## Sheets that contain sulfur and their electron affinity and ionisation energy

The table below lists 8 sheets that contain sulfur with their electron affinity and ionisation energy. All values were calculated with HSE06 in VASP. The crystal structures had been relaxed with PBE+D3(BJ) before these calculations.

```
crystal                     form  electron affinity (eV)  ionisation energy (eV)
Pt3SnS8                 2 layers                   4.710                    6.38
Hf3SeS5                 2 layers                   4.910                    6.69
MoS2      turned 180°, S over Mo                   4.025                    5.85
NbS2Cl2             single layer                   3.602                    6.28
PtS2                    2 layers                   4.596                    6.08
Hf3TiS8                 2 layers                   5.285                    6.72
Bi4Te3S3                2 layers                   4.891                    5.33
SnS2      turned 180°, S over Sn                   5.042                    7.32
```

- If you compare pairs of crystals, the one with the higher ionisation energy mostly also has the larger electron affinity.
- Not every pair follows this. For NbS2Cl2 the ionisation energy is 6.28 eV and the electron affinity is 3.602 eV. For Bi4Te3S3 they are 5.33 eV and 4.891 eV. So the higher ionisation energy here comes with the smaller electron affinity.
- The electron affinity ranges from 3.602 eV for NbS2Cl2 up to 5.285 eV for Hf3TiS8.